The table below lists the densities of states near the Fermi level of 13 crystals that contain tin, as calculated with PBEsol in FLEUR. The structures used here were relaxed beforehand with rev-vdW-DF2, a separate method from the one used for the properties. The mean atomic mass listed here is derived from the formula, not computed by the workflow.

```
crystal	mean atomic mass (u)	DOS within 0.2 eV of the Fermi level (states/eV per atom)
ReSnTe4 (P-6m2)	135.9	0.68
ReSnSe2S2 (P3m1)	87.8	0.51
TiMoSnS6 (Cm)	50.5	0.47
MoSnS4 (C2/m)	57.1	0.42
ReSnS4 (P3m1)	72.2	0.42
NbSnS4 (C2/m)	56.6	0.41
HgSnTeSe (R3m)	131.5	0.41
CdSnTe2 (P4mm)	121.6	0.39
WSnSe2S2 (P3m1)	87.4	0.29
TaPtSnS6 (P3m1)	76.3	0.23
MoSn2Se4S2 (P-3m1)	79.3	0.23
MoSnS4 (P3m1)	57.1	0.22
CdSnSe2 (P4mm)	97.3	0.22
```

The crystals ReSnSe2S2 and WSnSe2S2 have nearly the same mean atomic mass (87.8 u and 87.4 u) but clearly different values of density of states near the Fermi level, 0.51 states/eV per atom and 0.29 states/eV per atom respectively. The mean atomic mass gives little indication of the density of states near the Fermi level here, since the two do not follow each other in any clear way. For the 3 entries that contain rhenium, the density of states near the Fermi level averages 0.54 states/eV per atom, compared with 0.33 states/eV per atom for all other entries.